The table below gives the elastic constant C12, band gap and elastic constant C33 of 6 crystals that contain sulfur. All values were calculated with PBE in SIESTA.

| crystal | C12 (GPa) | band gap (eV) | C33 (GPa) |
|---|---|---|---|
| MgHgS2 (P-4m2) | 38.6 | 1.301 | 52 |
| CdHgS2 (P-4m2) | 40.0 | 0.342 | 71 |
| CdSnS2 (R-3m) | 46.3 | 0.382 | 87 |
| SrMgS2 (R-3m) | 37.0 | 2.696 | 105 |
| CuS (wurtzite) | 66.1 | 0.000 | 134 |
| NiS (NiAs type) | 128.0 | 0.000 | 211 |

Crystals with a higher elastic constant C12 mostly have a smaller band gap. One exception is CdSnS2. Its elastic constant C12 is higher than that of CdHgS2 (46.3 GPa against 40.0 GPa), and still its band gap, at 0.382 eV, is larger than that of CdHgS2, at 0.342 eV.